Below are 14 crystals that contain zirconium with their elastic constant C11 and Young's modulus, all computed with PET-MAD-S 1.6 using UPET 0.3.1.

```
crystal     structure  C11 (GPa)  Young's modulus (GPa)
ZrTaNb4N6        P3m1     485.88                 432.12
ZrTaN2            P-6     402.44                 362.66
Zr3Hf2N5         R-3m     379.77                 326.97
ZrHf3N4         Pm-3m     520.12                 325.18
ZrTaNb2N4         R3m     357.94                 261.22
ZrTa2SiC4        P3m1     307.89                 221.99
Zr5As4       P6_3/mcm     230.02                 157.94
Ba2ZrO4        I4/mmm     222.53                 156.99
Zr4CdGeC2       P-6m2     230.14                 154.87
Zr2Rh2BiSb        R3m     206.81                 141.32
ZrAs        rock salt     265.40                 140.20
Sc2Zr2Al3      P6/mmm     151.99                 136.15
MgZrInIr        F-43m     163.31                 133.27
Zr2RuSi      P6_3/mmc     133.19                  83.12
```

On the whole, the Young's modulus is higher for crystals whose elastic constant C11 is higher. An exception: ZrAs has a higher elastic constant C11 than Ba2ZrO4 (265.40 GPa against 222.53 GPa), yet its Young's modulus is lower (140.20 GPa against 156.99 GPa). A further exception is ZrHf3N4 compared with ZrTaN2. The elastic constant C11 of ZrHf3N4 (520.12 GPa) is higher than that of ZrTaN2 (402.44 GPa), but its Young's modulus (325.18 GPa) is lower than that of ZrTaN2 (362.66 GPa). No crystal in the table exceeds ZrHf3N4 in elastic constant C11 (520.12 GPa), and none falls below Zr2RuSi (133.19 GPa). Averaged over the 5 crystals that contain nitrogen, the elastic constant C11 is 429.23 GPa, against 212.36 GPa for the rest.